# Worked example with crystals of space group P-6m2: formation energy, minimum direct gap and mean nearest-neighbour distance

In this example, VASP and rVV10 were used to calculate the formation energy, minimum direct gap and mean nearest-neighbour distance for 17 crystals of space group P-6m2, and the results are collected in the table below.

```
crystal,formation energy (eV/atom),minimum direct gap (eV),mean nearest-neighbour distance (Å)
BN,-1.344,4.44,1.45
AlB3N4,-0.675,2.45,1.57
AlN,-1.096,2.01,1.82
GeSiC2,0.537,1.62,1.84
W3MoS8,-0.910,1.36,2.44
BeSnS2,-0.660,1.27,2.32
W3MoO8,-2.016,1.11,2.07
BePbS2,-0.582,1.06,2.37
GeSnC2,1.162,1.02,2.00
Al2PN,-0.065,0.91,2.11
WMo3Te8,-0.120,0.85,2.77
LuPbAsI2,-0.606,0.80,3.07
W3MoTe8,-0.016,0.79,2.77
B2PN,0.087,0.56,1.69
CdZnS2,-0.501,0.51,2.41
ZnSnS2,-0.542,0.46,2.46
ZnPbS2,-0.516,0.35,2.50
```

As a general pattern, the mean nearest-neighbour distance tends to be smaller where the minimum direct gap is larger. Some crystals may not follow it. Not every pair follows it. Compare W3MoS8 and B2PN: the minimum direct gap of W3MoS8 is 1.36 eV, that of B2PN is 0.56 eV, but for the mean nearest-neighbour distance we find 2.44 Å for W3MoS8 and 1.69 Å for B2PN, so the mean nearest-neighbour distance of W3MoS8 is larger. A quick scan shows that the mean nearest-neighbour distance ranges from 1.45 Å for BN up to 3.07 Å for LuPbAsI2.